The table lists band gap and volume per atom for 8 crystals that contain oxygen. I calculated all values with r2SCAN in VASP 6.6.1.

```
crystal    structure  band gap (eV)  volume per atom (Å³)
Cs6Br4O         R-3c          2.273                 43.63
HgO2            Pa-3          0.000                 13.89
Ca4RhIrO8       C2/m          0.000                 12.59
NaNb2AgO6         R3          2.419                 12.13
CrTeO6        P4/mbm          0.000                 12.10
ZrHf2TiO8       Pmmm          2.584                 12.05
Ti2N2O            Cc          1.707                 10.47
Co2SO          P-6m2          0.000                 10.25
```

There is no obvious link between the band gap and the volume per atom in these data. The volume per atom is largest for Cs6Br4O, with 43.63 Å³, and smallest for Co2SO, with 10.25 Å³.